Calculated values of Poisson's ratio, effective hole mass and band gap are reported here for 8 crystals that contain iodine. All calculations used PBE as implemented in SIESTA.

```
crystal             Poisson's ratio  hole mass (mₑ)  band gap (eV)
Cs4In3TlI8 (P-3m1)           0.3404           1.557            2.5
Cs4InTl3I8 (P-3m1)           0.3383           1.905            2.7
Cs4ICl3 (Im-3m)              0.2909           0.949            4.7
Cs4IBr3 (Im-3m)              0.2808           0.979            4.3
Cs4I3Cl (Im-3m)              0.2753           0.876            4.1
Cs4I3Br (Im-3m)              0.2690           0.907            4.0
Li4I3Br (Pm-3m)              0.2288           0.887            4.3
LiI (rock salt)              0.2283           0.845            4.3
```

Effective hole mass and Poisson's ratio tend to move together here. Crystals with a larger effective hole mass mostly show a higher Poisson's ratio. Compared with Cs4In3TlI8, Cs4InTl3I8 has a larger effective hole mass (1.905 mₑ against 1.557 mₑ) but a lower Poisson's ratio (0.3383 against 0.3404), contrary to the tendency. The highest Poisson's ratio in the table belongs to Cs4In3TlI8 (0.3404), the lowest to LiI (0.2283).